### Net spin moment per atom and Fermi velocity of crystals that contain iron

Below are 18 crystals that contain iron with their net spin moment per atom and Fermi velocity, calculated with r2SCAN using VASP 6.6.1. Relaxation of the structures was done separately, with PBEsol.

```
crystal   structure  net moment per atom (μB)  mean Fermi velocity (×10⁵ m/s)
CrFeCoGe      F-43m                      0.75                            1.81
Mn2FeNi        P2/m                      2.13                            2.29
FeCoPd         P3m1                      1.70                            2.89
FeCoNi         I4mm                      1.76                            3.22
Fe3Pt        P4/mmm                      2.28                            3.27
FeB2         P6/mmm                      0.31                            3.37
FeNi2Pt        Pmmm                      1.22                            3.42
FeNi           Pmmn                      1.71                            3.46
FeCo2Ni        P2/m                      1.74                            3.53
FeCoNi2        R-3m                      1.48                            3.54
Fe3Pd         Fm-3m                      2.28                            3.67
FeNi           R-3m                      1.71                            3.83
CrFeN2        P-4m2                      0.51                            3.84
FeCoNi2     Heusler                      1.57                            3.95
FeCo           Cmme                      2.27                            4.01
CrFeBi2       P-3m1                      1.54                            4.21
FeNiPt2      P4/mmm                      1.27                            4.34
FeCo         P2_1/m                      2.30                            4.69
```

Of all entries, FeCo (P2_1/m) has the highest Fermi velocity (4.69 ×10⁵ m/s) and CrFeCoGe the lowest Fermi velocity (1.81 ×10⁵ m/s). The Fermi velocity does not follow the net spin moment per atom in any clear way.